Results for crystals of two elements: birefringence, refractive index and effective electron mass

The table gives birefringence, refractive index and effective electron mass for 6 crystals of two elements, calculated with PBE in VASP 6.6.1. Crystal structures were relaxed with PBEsol before these calculations.

```
crystal	structure	birefringence, extraordinary less ordinary index	long-wavelength refractive index	electron mass (mₑ)
BeF2	P3_121	0.003	1.34	0.7
CsCl	CsCl type	0.000	1.71	0.6
CdF2	P3_121	0.003	1.74	0.4
CsBr	CsCl type	0.000	1.77	0.3
AlN	wurtzite	0.054	2.12	0.3
SiC	P6_3mc	0.054	2.66	0.4
```

CsCl (1.71) and CdF2 (1.74) are close in refractive index, yet their effective electron mass values, 0.6 mₑ and 0.4 mₑ, differ clearly. As a rule, though with exceptions, a crystal with a higher refractive index here has a smaller effective electron mass. SiC and CsBr are an exception. The refractive index of SiC, 2.66, exceeds that of CsBr, 1.77, yet the effective electron mass of SiC is larger: 0.4 mₑ against 0.3 mₑ.